## Calculated defect formation energy and gap between filled and empty levels of point defects in crystals that contain tin

We computed the defect formation energy and gap between filled and empty levels of 8 point defects in crystals that contain tin at the PBE+D3(BJ) level in Quantum ESPRESSO, and the table gathers the values.

| crystal | crystal structure | defect | defect formation energy (eV) | gap between filled and empty levels (eV) |
|---|---|---|---|---|
| Sn4SeS7 | Pm | S vacancy (site 6 of 7), cell of 23 atoms | 1.801 | 0.489 |
| Sn4Se3S5 | Pm | S vacancy (site 5 of 5), cell of 23 atoms | 1.733 | 0.383 |
| SiSnSe2S2 | Pm | S vacancy (next to 2 Si and 1 Sn), cell of 23 atoms | 1.530 | 0.378 |
| ZnSnTeSe | R3m | Te-on-Sn antisite, cell of 28 atoms | 1.232 | 0.195 |
| Sn2SeS3 | P3m1 | S interstitial, +1% biaxial strain in the (0001) plane, cell of 25 atoms | 1.210 | 0.126 |
| Sn2Se3S | Pm | Sn-on-S antisite, cell of 24 atoms | 1.305 | 0.000 |
| SnSe2 | CdI2 type | Se vacancy, −1% biaxial strain in the (0001) plane, cell of 26 atoms | 1.300 | 0.000 |
| SnSeS | P3m1 | H interstitial, cell of 37 atoms | 0.503 | 0.000 |

Crystals with a larger gap between filled and empty levels mostly show a higher defect formation energy too, although not every pair need follow this. The Te-on-Sn antisite in ZnSnTeSe and the Sn-on-S antisite in Sn2Se3S run against this pattern. The Te-on-Sn antisite in ZnSnTeSe has the larger gap between filled and empty levels (0.195 eV vs. 0.000 eV), and still its defect formation energy, 1.232 eV, is lower than the 1.305 eV found for the Sn-on-S antisite in Sn2Se3S. The tendency also fails for the S interstitial in Sn2SeS3 compared with the Se vacancy in SnSe2. The gap between filled and empty levels of the S interstitial in Sn2SeS3 is larger (0.126 eV against 0.000 eV), and yet its defect formation energy is lower than that of the Se vacancy in SnSe2 (1.210 eV against 1.300 eV). All defects are neutral, and their energies refer to atoms exchanged with the pure elements.